# Films with (010) faces: surface energy and mean nearest-neighbour distance

The table lists the surface energy and mean nearest-neighbour distance of 15 films with (010) faces, calculated with MACE-MPA-0 in MACE.

<table>
<tr><th>crystal</th><th>crystal structure</th><th>film</th><th>surface energy (J/m²)</th><th>mean nearest-neighbour distance (Å)</th></tr>
<tr><td>Ti2N2O(010)</td><td>Cmc2_1</td><td>9.0 Å</td><td>1.216</td><td>1.8403</td></tr>
<tr><td>ZnGeN2(010)</td><td>Pna2_1</td><td>6.4 Å</td><td>1.560</td><td>1.8631</td></tr>
<tr><td>MgZnO2(010)</td><td>Pmc2_1</td><td>11.2 Å</td><td>1.220</td><td>1.9552</td></tr>
<tr><td>Zn3CdO4(010)</td><td>Cm</td><td>8.3 Å</td><td>0.754</td><td>1.9840</td></tr>
<tr><td>Hf3WO8(010)</td><td>Cmmm</td><td>10.4 Å</td><td>0.856</td><td>2.0264</td></tr>
<tr><td>Si6GeC(010)</td><td>Cm</td><td>7.3 Å</td><td>1.051</td><td>2.1155</td></tr>
<tr><td>Sc3In2N5(010)</td><td>Immm</td><td>9.1 Å</td><td>1.096</td><td>2.2452</td></tr>
<tr><td>SrS3(010)</td><td>Aea2</td><td>4.0 Å</td><td>0.303</td><td>2.3153</td></tr>
<tr><td>AlGaIn2P4(010)</td><td>Cm</td><td>8.0 Å</td><td>0.555</td><td>2.4005</td></tr>
<tr><td>Ga3AlAs4(010)</td><td>Cm</td><td>10.2 Å</td><td>0.599</td><td>2.4619</td></tr>
<tr><td>Ti2SiGe(010)</td><td>C2/m</td><td>9.1 Å</td><td>1.680</td><td>2.6107</td></tr>
<tr><td>WMo2(010)</td><td>Fmmm</td><td>4.4 Å</td><td>2.710</td><td>2.6204</td></tr>
<tr><td>AgW2(010)</td><td>Fmmm</td><td>11.1 Å</td><td>1.790</td><td>2.6992</td></tr>
<tr><td>WMo(010)</td><td>Cmme</td><td>6.7 Å</td><td>3.045</td><td>2.7136</td></tr>
<tr><td>GaAlSb2(010)</td><td>Cm</td><td>11.0 Å</td><td>0.248</td><td>2.7853</td></tr>
</table>

Of these, GaAlSb2(010) has the largest mean nearest-neighbour distance (2.7853 Å) and Ti2N2O(010) the smallest mean nearest-neighbour distance (1.8403 Å). In this table, mean nearest-neighbour distance and surface energy show no clear relation.